We report here the maximum gap near the Fermi level, outward shift of the neighbours and maximum shift of a host atom of 12 point defects in crystals that contain molybdenum. Each value comes from a PBE+D3(BJ) calculation run in VASP.

```
crystal	crystal structure	defect	max. gap near the Fermi level (eV)	mean outward shift of neighbours (Å)	max. shift of a host atom (Å)
WMoTe2S2	P3m1	Te vacancy (next to 3 W), cell of 23 atoms	0.21	-0.10	0.12
W3MoS8	P-6m2	S-on-W antisite (site 2 of 2), cell of 48 atoms	0.23	0.01	0.06
Mo4Se3S5	Cm	Se-on-Mo antisite (site 1 of 4), cell of 24 atoms	0.36	0.09	0.20
WMo3Se4S4	P3m1	Se vacancy (site 3 of 4), cell of 35 atoms	0.36	-0.06	0.07
W3MoTe2Se6	P3m1	Te-on-Se antisite (site 3 of 6), cell of 36 atoms	0.36	0.07	0.08
Mo2TeSe2S	P3m1	Te-on-Mo antisite (next to 3 S and 3 Se), cell of 24 atoms	0.40	0.14	0.17
WMo3Se3S5	P3m1	S-on-Se antisite (site 2 of 3), cell of 36 atoms	0.63	-0.03	0.03
MoSeS	P-6m2	S-on-Se antisite, cell of 24 atoms	0.68	-0.02	0.02
WMoSe3S	P3m1	W-on-Mo antisite, cell of 24 atoms	0.72	0.00	0.01
WMoSe4	P-6m2	Mo-on-W antisite, +0.75% biaxial strain in the (0001) plane, cell of 24 atoms	0.76	0.00	0.01
WMo3S8	P-6m2	W-on-Mo antisite (site 2 of 2), cell of 48 atoms	0.78	0.00	0.00
WMoSe2S2	Pm	W-on-Mo antisite (next to 1 S and 5 Se), cell of 24 atoms	0.80	0.00	0.00
```

When the crystals are compared pairwise, the one with the larger maximum gap near the Fermi level mostly has the smaller maximum shift of a host atom. Not every pair follows the rule. For the Te-on-Mo antisite in Mo2TeSe2S the maximum gap near the Fermi level is 0.40 eV and for the S-on-W antisite in W3MoS8 it is 0.23 eV, yet the maximum shift of a host atom of the Te-on-Mo antisite in Mo2TeSe2S (0.17 Å) is larger than that of the S-on-W antisite in W3MoS8 (0.06 Å). At the upper end of the maximum gap near the Fermi level column stands the W-on-Mo antisite in WMoSe2S2 with 0.80 eV. At the lower end stands the Te vacancy in WMoTe2S2 with 0.21 eV. Crystals that contain tellurium, of which there are 3, show a mean maximum gap near the Fermi level of 0.32 eV, while the other crystals average 0.59 eV.